# Band gap and volume per atom computed for crystals of space group R3m that contain oxygen

The table lists the band gap and volume per atom of 13 crystals of space group R3m that contain oxygen, calculated with PBE in the unnamed code.

```json
[
  {"crystal": "SrZrO3", "band gap (eV)": 3.5, "volume per atom (Å³)": 14.60},
  {"crystal": "ScBiO3", "band gap (eV)": 2.9, "volume per atom (Å³)": 15.09},
  {"crystal": "PbTiO3", "band gap (eV)": 2.5, "volume per atom (Å³)": 12.94},
  {"crystal": "ScAlCdO4", "band gap (eV)": 2.1, "volume per atom (Å³)": 12.11},
  {"crystal": "ZrHf2TiO8", "band gap (eV)": 1.9, "volume per atom (Å³)": 10.67},
  {"crystal": "ZnAlTlO4", "band gap (eV)": 0.9, "volume per atom (Å³)": 12.20},
  {"crystal": "ZnGaTlO4", "band gap (eV)": 0.4, "volume per atom (Å³)": 12.75},
  {"crystal": "GaCuO2", "band gap (eV)": 0.0, "volume per atom (Å³)": 12.52},
  {"crystal": "ZrHf2NbO8", "band gap (eV)": 0.0, "volume per atom (Å³)": 10.92},
  {"crystal": "GaInFeO4", "band gap (eV)": 0.0, "volume per atom (Å³)": 12.25},
  {"crystal": "Na2Nb2Te3O3", "band gap (eV)": 0.0, "volume per atom (Å³)": 21.50},
  {"crystal": "LiAgO", "band gap (eV)": 0.0, "volume per atom (Å³)": 12.29},
  {"crystal": "ZnInTlO4", "band gap (eV)": 0.0, "volume per atom (Å³)": 14.18}
]
```

In this table the band gap and the volume per atom show no clear relation. The volume per atom is largest for Na2Nb2Te3O3, at 21.50 Å³, and smallest for ZrHf2TiO8, at 10.67 Å³.